The band gap, volume per atom and density tabulated here were calculated for 15 crystals that contain selenium. The calculations used RPBE+D3 and were run in VASP.

| crystal | structure | band gap (eV) | volume per atom (Å³) | density (g/cm³) |
|---|---|---|---|---|
| Li2Se | antifluorite | 3.075 | 17.27 | 2.98 |
| Al4SeS3 | P3m1 | 1.395 | 22.81 | 2.58 |
| KLiH2Se2 | P-4m2 | 2.326 | 22.81 | 2.50 |
| MgZn2CdSe4 | Pm | 1.338 | 25.22 | 4.80 |
| Bi2SeS2 | P2/m | 0.553 | 27.73 | 6.72 |
| Hg2SeS | P-4m2 | 0.000 | 28.18 | 7.54 |
| Ga2TeSe | R3m | 0.405 | 28.35 | 5.07 |
| Al2TeSe | R3m | 1.157 | 28.57 | 3.79 |
| Hg4Se3S | P-43m | 0.000 | 29.15 | 7.63 |
| CdSe | wurtzite | 0.765 | 29.27 | 5.43 |
| Cd3HgSe4 | P-43m | 0.279 | 29.48 | 6.01 |
| HgSe | zinc blende | 0.000 | 30.16 | 7.70 |
| Bi2TeSeS | Pm | 0.585 | 30.50 | 7.15 |
| Mg2Hg4Te3Se3 | P3m1 | 0.000 | 32.01 | 6.36 |
| Bi2Te2Se | P2/m | 0.490 | 33.56 | 7.44 |

As a rule, though not without exceptions, the crystals with a higher density are those with a smaller band gap. One departure from the trend involves Bi2TeSeS and Ga2TeSe. The density is 7.15 g/cm³ for Bi2TeSeS and 5.07 g/cm³ for Ga2TeSe, whereas the band gap is 0.585 eV and 0.405 eV respectively, so the band gap of Bi2TeSeS is larger despite its higher density. Splitting the table, the 5 entries that contain mercury average 7.05 g/cm³ in density, compared with 4.85 g/cm³ for the others. The density ranges from 2.50 g/cm³ for KLiH2Se2 up to 7.70 g/cm³ for HgSe.